## Formation energy and volume per atom for a set of crystals that contain fluorine

This table gives the formation energy and volume per atom of 10 crystals that contain fluorine, as obtained from SevenNet-0 calculations carried out in SevenNet. No calculation is needed for the mean atomic mass, which follows from the formula.

```
crystal,structure,formation energy (eV/atom),volume per atom (Å³),mean atomic mass (u)
Tl2BrF,P4/mmm,-1.2175,31.6,126.92
InHF2,P4/mmm,-1.4789,17.5,38.46
Cs4HBr2F,Cmmm,-1.5735,40.1,88.93
RbCdF3,cubic perovskite,-2.4363,18.3,50.97
CsCdF3,cubic perovskite,-2.4366,19.1,60.46
K5LiF6,P-3m1,-2.6731,17.7,26.37
BaSr2PbHF7,Pm,-3.1148,18.0,54.48
Cs2SiF6,Fm-3m,-3.1365,20.7,45.32
RbNa3Mg4F12,Im-3m,-3.1835,12.8,23.98
Sr3CaHF7,Amm2,-3.4709,16.1,36.41
```

Of all entries, Cs4HBr2F shows the largest volume per atom, at 40.1 Å³, while RbNa3Mg4F12 shows the smallest volume per atom, at 12.8 Å³. Looking down the table, one sees that the mean atomic mass mostly follows the volume per atom: crystals with a larger volume per atom usually have a higher mean atomic mass. The trend does not hold for Cs2SiF6 and BaSr2PbHF7. Although Cs2SiF6 has the larger volume per atom of the two (20.7 Å³ against 18.0 Å³), its mean atomic mass is lower than that of BaSr2PbHF7 (45.32 u against 54.48 u). The mean volume per atom is 26.6 Å³ for the 3 crystals that contain caesium and 18.9 Å³ for all other entries.